Here are the surface energy and mean nearest-neighbour distance I calculated for 8 films with (010) faces, using MACE-MPA-0 as implemented in MACE 0.3.16.

| crystal | crystal structure | film | surface energy (J/m²) | mean nearest-neighbour distance (Å) |
|---|---|---|---|---|
| Al3NiRu2(010) | Cmmm | 6.2 Å | 2.10 | 2.536 |
| TiO2(010) | Pbcn | 5.6 Å | 0.68 | 1.848 |
| Fe5Co(010) | Cmmm | 4.0 Å | 2.26 | 2.408 |
| MnZnPd4(010) | P2_1/m | 6.2 Å | 1.43 | 2.588 |
| TiNiS2(010) | Imm2 | 5.6 Å | 1.56 | 2.287 |
| GaIn2Sb3(010) | Imm2 | 20.7 Å | 0.41 | 2.749 |
| WMo(010) | Cmmm | 4.4 Å | 2.83 | 2.631 |
| SiO2(010) | Pna2_1 | 17.8 Å | 1.87 | 1.610 |

Sorting the table by surface energy does not bring the mean nearest-neighbour distance into any recognisable order. Of all the crystals in the table, GaIn2Sb3(010) has the largest mean nearest-neighbour distance, at 2.749 Å, while SiO2(010) has the smallest, at 1.610 Å.